We report the in-plane Young's modulus, minimum direct gap and electron affinity of 18 sheets that contain sulfur, calculated at the PBEsol level with the unnamed plane-wave code.

| crystal | in-plane Young's modulus (N/m) | minimum direct gap (eV) | electron affinity (eV) |
|---|---|---|---|
| Li3ScGa2S6 | 18.77 | 2.53 | 4.5 |
| Li3Ga2InS6 | 36.92 | 2.43 | 4.5 |
| Sn2SeS | 36.99 | 1.06 | 3.3 |
| Li3AlGa2S6 | 40.90 | 2.73 | 4.3 |
| GaInS2 | 66.86 | 2.12 | 4.3 |
| Ga6TeSe3S2 | 72.00 | 2.00 | 3.6 |
| Zr2SeS3 | 72.20 | 0.74 | 5.3 |
| Zr3SeS5 | 73.37 | 0.96 | 5.3 |
| RhSbS4 | 75.12 | 0.53 | 5.5 |
| ZrS2 | 75.42 | 1.62 | 5.3 |
| Ga2SeS | 77.15 | 2.33 | 3.8 |
| Hf2SeS3 | 77.18 | 0.80 | 5.2 |
| Hf3SeS5 | 78.36 | 1.03 | 5.1 |
| Sc2TeSeS | 79.67 | 1.30 | 4.6 |
| HfTiS4 | 80.41 | 0.32 | 5.7 |
| PtS2 | 82.47 | 1.90 | 4.6 |
| ZnGa2S4 | 117.40 | 1.32 | 4.0 |
| WS2 | 148.10 | 1.94 | 3.8 |

The electron affinity and the minimum direct gap broadly move in opposite directions: where the former is larger, the latter is usually smaller. Comparing Li3ScGa2S6 with Sn2SeS illustrates a departure from the trend. With an electron affinity of 4.5 eV against 3.3 eV, Li3ScGa2S6 might be expected to follow the pattern, yet its minimum direct gap of 2.53 eV is larger than the 1.06 eV found for Sn2SeS. A second counter-example is provided by Li3AlGa2S6 and Ga6TeSe3S2, where Li3AlGa2S6 has the larger electron affinity (4.3 eV and 3.6 eV, respectively) but its minimum direct gap is larger (2.73 eV and 2.00 eV, respectively). The largest minimum direct gap in the table belongs to Li3AlGa2S6 (2.73 eV), and the smallest to HfTiS4 (0.32 eV).